# Point defects in crystals that contain tellurium compared by substitution energy, distance to the site's neighbours and change in volume per atom

The table lists the substitution energy, distance to the site's neighbours and change in volume per atom of 6 point defects in crystals that contain tellurium, calculated with PET-MAD-S 1.6+D3(BJ) in UPET.

| crystal | crystal structure | defect | substitution energy (eV) | mean distance to neighbours (Å) | change in volume (%) |
|---|---|---|---|---|---|
| Ga2TeSe | R3m | I-doped, −1% biaxial strain in the (0001) plane, cell of 28 atoms | 0.397 | 2.773 | 0.53 |
| LiIn2AgTe4 | I-4 | Cd-doped, cell of 32 atoms | 1.197 | 2.831 | 1.41 |
| VAg3Te4 | P-43m | As-doped, cell of 32 atoms | 0.685 | 2.476 | -1.65 |
| ZnCd3Te2Se2 | P3m1 | In-doped, cell of 32 atoms | 0.228 | 2.778 | 0.20 |
| ZnCdHgTe3 | P1 | As-doped, cell of 36 atoms | 0.980 | 2.483 | -1.43 |
| Mo4Te3Se2S3 | Cm | I-doped, cell of 24 atoms | 0.470 | 2.772 | 0.29 |

The change in volume per atom ranges from -1.65 % for As-doped VAg3Te4 to 1.41 % for Cd-doped LiIn2AgTe4. Crystals with a larger change in volume per atom mostly have a larger distance to the site's neighbours as well. I-doped Ga2TeSe goes against this: its change in volume per atom is larger than that of In-doped ZnCd3Te2Se2 (0.53 % against 0.20 %), yet its distance to the site's neighbours is smaller (2.773 Å against 2.778 Å).

Defects are neutral, and the pure elements serve as the source and sink of atoms.